**Point defects in crystals that contain germanium, calculated change in volume per atom and distance to the site's neighbours**

For 13 point defects in crystals that contain germanium, change in volume per atom and distance to the site's neighbours were calculated with PET-OMat-S using UPET 0.3.1 and are tabulated below.

| crystal | crystal structure | defect | change in volume (%) | mean distance to neighbours (Å) |
|---|---|---|---|---|
| Ti2CoAuGe2 | Pmn2_1 | Ag-doped, cell of 24 atoms | -0.064 | 2.8153 |
| Hf3Ge3N8 | R3 | S-doped, cell of 28 atoms | 4.247 | 2.4047 |
| Si4GeC3 | Amm2 | P-doped, cell of 32 atoms | -1.180 | 2.1766 |
| SiGe4 | C2/m | 16.7% As | 1.083 | 2.5349 |
| Si4GeSnN8 | Pm | 6.25% S | 3.640 | 2.2639 |
| Ni3PdSi2Ge2 | Pm | 25% Bi | 6.351 | 2.7970 |
| MnAlGe | P4/nmm | 12.5% Mg | 2.831 | 2.7188 |
| Si2Ge13Sn | P3m1 | 2.56% In | 0.986 | 2.6227 |
| Si9GeSnC | Cm | 3.7% Co | -0.330 | 2.1786 |
| Mg2TiGeO6 | R3 | Bi-doped, cell of 40 atoms | 3.352 | 2.3288 |
| PdPtGe | Amm2 | As-doped, cell of 27 atoms | 0.236 | 2.5909 |
| Si5GeN8 | Pm | C-doped, cell of 42 atoms | 0.786 | 1.7972 |
| SiGe | P3m1 | Mn-doped, cell of 48 atoms | 0.323 | 2.4407 |

The change in volume per atom is largest for Ni3PdSi2Ge2 with 25% Bi (6.351 %) and smallest for P-doped Si4GeC3 (-1.180 %). Here the change in volume per atom says little about the distance to the site's neighbours.